### Crystals that contain molybdenum: band gaps

What follows are the calculated band gaps of 8 crystals that contain molybdenum. The method was HSE03, and the program was VASP. Before these calculations, the structures had already been relaxed with r2SCAN+rVV10. Unlike the other columns, the mean atomic mass is not a calculated value. It is read off the formula.

| crystal | mean atomic mass (u) | band gap (eV) |
|---|---|---|
| MoSe2 (R3m) | 84.6 | 1.3 |
| MoSe2 (P-6m2) | 84.6 | 1.3 |
| MoSe2 (P6_3/mmc) | 84.6 | 1.2 |
| MoSe2 (Pa-3) | 84.6 | 0.0 |
| MoSe2 (CdI2 type) | 84.6 | 0.0 |
| Mo2TeSe2S (P3m1) | 84.9 | 0.7 |
| MoTeSe (P6_3mc) | 100.8 | 1.0 |
| MoTe2 (P6_3/mmc) | 117.0 | 1.0 |

There is no clear link between the band gap and the mean atomic mass in these crystals.